The table below lists the volume per atom and lattice parameter c of 12 crystals of space group Pbcn, all calculated with PET-MAD-S 1.6 in UPET.

| crystal | volume per atom (Å³) | c (Å) |
|---|---|---|
| TiO2 | 10.22 | 4.89 |
| HfO2 | 12.24 | 5.22 |
| In2O3 | 12.32 | 5.61 |
| GeO2 | 9.13 | 4.77 |
| Mo2C | 12.44 | 5.21 |
| TaAlO4 | 10.02 | 4.76 |
| ZrO2 | 12.47 | 5.24 |
| Y2O3 | 14.12 | 5.88 |
| SiO2 | 7.65 | 4.48 |
| Os2Si3 | 14.06 | 5.61 |
| SnO2 | 11.87 | 5.24 |
| W2C | 12.46 | 5.23 |

Y2O3 came out with the largest volume per atom (14.12 Å³), while SiO2 had the smallest volume per atom (7.65 Å³). The table showed a tendency for the lattice parameter c to be larger in crystals whose volume per atom was larger.

One case ran the other way: Mo2C, with the larger volume per atom (12.44 Å³ against 11.87 Å³ for SnO2), had a lattice parameter c of 5.21 Å, smaller than the 5.24 Å of SnO2. Another exception was found for ZrO2 and In2O3. ZrO2 showed a larger volume per atom than In2O3, 12.47 Å³ against 12.32 Å³, while its lattice parameter c was smaller, 5.24 Å against 5.61 Å. Averaged over the 9 crystals that contain oxygen, the volume per atom was 11.12 Å³, against 12.99 Å³ for the rest. The volume per atom did not follow a single direction down the group: TiO2 10.22 Å³, ZrO2 12.47 Å³, HfO2 12.24 Å³.